The numbers in this table are calculated, not measured: elastic constant C44, lattice parameter a and bulk modulus for 9 crystals of space group P-43m, from SevenNet-0 runs in SevenNet.

\begin{tabular}{lrrr}
\hline
crystal & C44 (GPa) & a (Å) & bulk modulus (GPa) \\
\hline
TaSi3Ge4 & 12.99 & 5.68 & 90.32 \\
GaIn3P4 & 30.16 & 5.84 & 59.01 \\
Al4Sb3As & 23.69 & 6.10 & 52.61 \\
GaIn3As4 & 23.21 & 6.08 & 45.76 \\
Zn3CdTe4 & 19.19 & 6.29 & 40.81 \\
Na2Zn3Te4 & 10.65 & 6.52 & 37.84 \\
GaIn3Sb4 & 14.62 & 6.54 & 36.55 \\
Na3LuCdSe4 & 11.76 & 6.43 & 31.37 \\
BaNa3LuSe4 & 7.89 & 6.78 & 23.79 \\
\hline
\end{tabular}

GaIn3P4 comes out with the highest elastic constant C44, 30.16 GPa. The lowest elastic constant C44 belongs to BaNa3LuSe4, at 7.89 GPa. On the whole, crystals with a higher bulk modulus also have a higher elastic constant C44, though not every pair follows this. Not every pair follows it. For TaSi3Ge4 the bulk modulus is 90.32 GPa and for GaIn3As4 it is 45.76 GPa, but the elastic constant C44 of TaSi3Ge4 (12.99 GPa) is lower than that of GaIn3As4 (23.21 GPa). Where only one element changes down a group, the elastic constant C44 goes down every time: GaIn3P4 30.16 GPa, GaIn3As4 23.21 GPa, GaIn3Sb4 14.62 GPa.